# Crystals that contain sulfur: effective electron mass and effective hole mass

We calculated the effective electron mass and effective hole mass of 9 crystals that contain sulfur with PBE+D3, using CP2K, and collected the results in the table below. Relaxation of the structures was done separately, with PBE+D3(BJ).

| crystal | electron mass (mₑ) | hole mass (mₑ) |
|---|---|---|
| In2SeS (P-6m2) | 0.1 | 0.15 |
| Ga3InS4 (P3m1) | 0.2 | 0.35 |
| Ga2In4Se3S3 (Cm) | 0.2 | 0.37 |
| Sn3Se5S (P3m1) | 0.3 | 0.55 |
| Sn4Se7S (Pm) | 0.3 | 0.63 |
| SbSBr (Pnma) | 0.4 | 0.67 |
| SnS2 (CdI2 type) | 0.4 | 0.68 |
| Ag2SO4 (Fddd) | 0.5 | 1.24 |
| SiS2 (P2_1/c) | 0.6 | 1.38 |

Of all entries, SiS2 has the largest effective hole mass (1.38 mₑ) and In2SeS the smallest effective hole mass (0.15 mₑ). There is a clear tendency here. Where the effective hole mass is larger, the effective electron mass is usually larger too.